## Computed transverse speed of sound, band gap, Poisson's ratio and elastic constant C13 of selected crystals of space group I4_1/amd that contain oxygen

For 11 crystals of space group I4_1/amd that contain oxygen, the transverse speed of sound, band gap, Poisson's ratio and elastic constant C13 were calculated with the unnamed plane-wave code at the r2SCAN level. The results are given in the table.

```
crystal,transverse speed of sound (km/s),band gap (eV),Poisson's ratio,C13 (GPa)
SrWO4,2.05,5.1,0.3476,38.8
CaWO4,2.36,4.9,0.3374,47.4
WPbO4,1.51,4.0,0.3924,51.5
ThGeO4,2.81,4.7,0.3501,120.6
SnO2,3.01,2.3,0.3495,121.7
ThSiO4,3.01,5.6,0.3469,126.3
ZrO2,2.90,4.5,0.4000,143.5
TiO2,4.00,2.5,0.3592,153.4
TaGaO4,3.29,4.2,0.3509,164.4
TaAlO4,3.80,4.3,0.3289,169.5
TaBO4,4.63,4.0,0.2595,195.0
```

A higher transverse speed of sound is, in most cases, accompanied by a higher elastic constant C13. SnO2 goes against this: its transverse speed of sound is higher than that of ZrO2 (3.01 km/s against 2.90 km/s), yet its elastic constant C13 is lower (121.7 GPa against 143.5 GPa). Along the series TaBO4 195.0 GPa, TaAlO4 169.5 GPa, TaGaO4 164.4 GPa, obtained by replacing one element with its heavier group homologues, a steady fall in the elastic constant C13 is observed.